# Calculated density of states near the Fermi level, change in volume per atom and distance to the site's neighbours of point defects in crystals that contain nitrogen

Below are 13 point defects in crystals that contain nitrogen. For each, the density of states near the Fermi level, change in volume per atom and distance to the site's neighbours were calculated. The calculations used PBE in VASP.

```
crystal     crystal structure                      defect  DOS within 0.4 eV of the Fermi level (states/eV per atom)  change in volume (%)  mean distance to neighbours (Å)
NbN                 NiAs type                     12.5% P                                                      0.276                  6.43                           2.3563
ZrN                 rock salt                     12.5% C                                                      0.319                  1.00                           2.2848
Zr3HfN4                  Pmmm   O-doped, cell of 32 atoms                                                      0.322                  0.11                           2.3686
Ta2N                    P-31m                    16.7% Sb                                                      0.365                  6.09                           2.6003
ScTi3N4                 Pm-3m  Al-doped, cell of 32 atoms                                                      0.376                 -0.48                           2.0929
Zr3HfTi2N6               Amm2                     16.7% O                                                      0.393                  0.20                           2.2951
Ti3NbCN3                  R3m                     8.33% O                                                      0.406                  0.30                           2.2202
HfTi2N3                 P-3m1                     16.7% O                                                      0.414                  0.60                           2.2815
Ti4CN3                   R-3m                     16.7% O                                                      0.437                  0.62                           2.2048
Ti4NbN5                  Immm                       10% O                                                      0.438                  0.62                           2.2472
Zr3MoN4                 P-6m2  Ti-doped, cell of 32 atoms                                                      0.542                 -1.28                           2.2172
RuWN                   P4/nmm                       25% C                                                      0.659                  1.05                           2.0887
Fe3N                   P6_322   S-doped, cell of 24 atoms                                                      0.906                  4.40                           2.1455
```

In density of states near the Fermi level, S-doped Fe3N leads the table with 0.906 states/eV per atom. NbN with 12.5% P comes last with 0.276 states/eV per atom. The distance to the site's neighbours tends to fall as the density of states near the Fermi level rises. It is mostly smaller where the density of states near the Fermi level is higher. Ti4NbN5 with 10% O is an exception. Its density of states near the Fermi level is higher than that of Al-doped ScTi3N4, 0.438 states/eV per atom against 0.376 states/eV per atom. Yet its distance to the site's neighbours is larger, 2.2472 Å against 2.0929 Å.